Listed below are the electron affinity, mean nearest-neighbour distance and band gap of 8 films with (11-20) faces that contain sulfur. The numbers come from calculations with PBE as the method and VASP 6.6.1 as the code.

```
crystal           crystal structure    film  electron affinity (eV)  mean nearest-neighbour distance (Å)  band gap (eV)
Mg2SeS(11-20)                  P3m1  10.4 Å                   3.269                                2.453            3.0
Zn2SeS(11-20)                  P3m1   3.9 Å                   3.255                                2.304            2.9
InAgS2(11-20)                  R-3m   7.6 Å                   3.848                                2.369            2.6
Zn4CdTeS4(11-20)                R3m   4.0 Å                   3.381                                2.324            2.6
CdZnS2(11-20)                  P3m1   6.0 Å                   3.892                                2.357            2.2
SnPbTeS(11-20)                  R3m   4.4 Å                   3.432                                2.760            1.3
Pb3TeSeS(11-20)                P3m1   8.9 Å                   3.550                                2.858            1.2
KBiS2(11-20)                   R-3m   6.2 Å                   3.355                                2.883            0.9
```

Of all crystals in the table, Mg2SeS(11-20) has the largest band gap, at 3.0 eV, and KBiS2(11-20) the smallest, at 0.9 eV. Crystals with a larger mean nearest-neighbour distance tend to have a smaller band gap. The tendency does not hold for Mg2SeS(11-20) compared with Zn4CdTeS4(11-20). With 2.453 Å its mean nearest-neighbour distance is larger than the 2.324 Å of Zn4CdTeS4(11-20), while its band gap of 3.0 eV is larger than 2.6 eV. If only the 3 crystals that contain zinc are taken, the mean band gap is 2.6 eV. For the crystals that remain it is 1.8 eV.